Calculated ionisation energy and minimum direct gap for sheets that contain cadmium

Below are ionisation energy and minimum direct gap of 7 sheets that contain cadmium. All values were calculated with r2SCAN+rVV10 using VASP. Before the calculations, each structure was relaxed using PBE+D3(BJ).

```
crystal                               form  ionisation energy (eV)  minimum direct gap (eV)
Sc2CdSe4                      single layer                    5.67                    1.688
CdHgBr4                       single layer                    7.37                    2.589
CdGeI4                            3 layers                    6.05                    2.594
CdI2                              2 layers                    6.59                    2.912
CdCl2     turned 180°, Cl over a deeper Cl                    8.37                    4.379
CdF2                          single layer                    9.26                    4.500
MgCdCl4                           2 layers                    8.28                    4.762
```

The ionisation energy ranges from 5.67 eV for Sc2CdSe4 to 9.26 eV for CdF2. A higher ionisation energy tends to go with a larger minimum direct gap in this set. Compare CdHgBr4 with CdGeI4: ionisation energy 7.37 eV and 6.05 eV, minimum direct gap 2.589 eV and 2.594 eV. Here the higher ionisation energy comes with the smaller minimum direct gap.